# A comparison of lattice parameter a, density of states near the Fermi level, Fermi velocity and elastic constant C11 for crystals with the antifluorite structure

For this report, the lattice parameter a, density of states near the Fermi level, Fermi velocity and elastic constant C11 of 13 crystals with the antifluorite structure were calculated with r2SCAN using GPAW 26.7.0, and the results are collected in the following table.

```
crystal  a (Å)  DOS within 0.2 eV of the Fermi level (states/eV per atom)  mean Fermi velocity (×10⁵ m/s)  C11 (GPa)
Al2Co    5.624                                                        0.6                           5.800        206
Rh2Bi    6.183                                                        0.5                           6.300        192
Rh2Sb    6.013                                                        0.4                           7.123        256
Al2Ru    5.834                                                        0.4                           7.927        194
Rh2As    5.717                                                        0.4                           7.931        366
Rh2P     5.533                                                        0.3                           8.781        489
Cd2Ge    6.515                                                        0.2                           9.688         73
Al2Pt    5.914                                                        0.4                          10.463        189
Zn2Ge    5.959                                                        0.2                          10.510         93
Ag2Pb    6.641                                                        0.4                          10.621         53
Cu2Ge    5.636                                                        0.4                          10.775        131
Ga2Pt    5.935                                                        0.4                          11.450        157
Ga2Au    6.108                                                        0.3                          11.618        103
```

In most cases, the crystals with a larger lattice parameter a are the ones whose elastic constant C11 is lower, so the two properties tend to change in opposite directions. An example that breaks the trend is Rh2Sb, whose lattice parameter a of 6.013 Å is larger than the 5.636 Å of Cu2Ge, but whose elastic constant C11 of 256 GPa is higher than the 131 GPa of Cu2Ge. The 4 crystals that contain rhodium have a mean elastic constant C11 of 326 GPa, compared with 133 GPa for the rest.